Each row is one of 10 films with (11-20) faces. The columns give the band gap and electron affinity. These are calculated values (MS2, GPAW). The structures used here come from an earlier relaxation with PBE, which is another method.

```
crystal           crystal structure   film  band gap (eV)  electron affinity (eV)
SrGa2H2(11-20)                P-3m1  4.4 Å           0.38                     3.1
Ga3SbAsP(11-20)                P3m1  6.2 Å           0.44                     4.8
CaGa2As2(11-20)                R-3m  4.0 Å           1.22                     3.0
GaAuTeS(11-20)                  R3m  8.5 Å           1.26                     4.2
AlInAs2(11-20)                  R3m  8.4 Å           1.43                     4.0
GaInSbAs(11-20)                P3m1  4.4 Å           1.62                     3.7
GaInAs2(11-20)                  R3m  4.2 Å           1.72                     3.6
LiGaSe2(11-20)                  R3m  6.1 Å           1.83                     4.2
Cd2HgSeS2(11-20)               P3m1  4.3 Å           1.90                     4.0
AlAs(11-20)                wurtzite  4.0 Å           2.29                     3.6
```

AlAs(11-20) has the largest band gap in the table, with 2.29 eV. SrGa2H2(11-20) has the smallest band gap, with 0.38 eV. Knowing the electron affinity of a crystal in this table does not help you guess its band gap. Take the 7 crystals that contain gallium. On average, their band gap is 1.21 eV. The other crystals average 1.87 eV.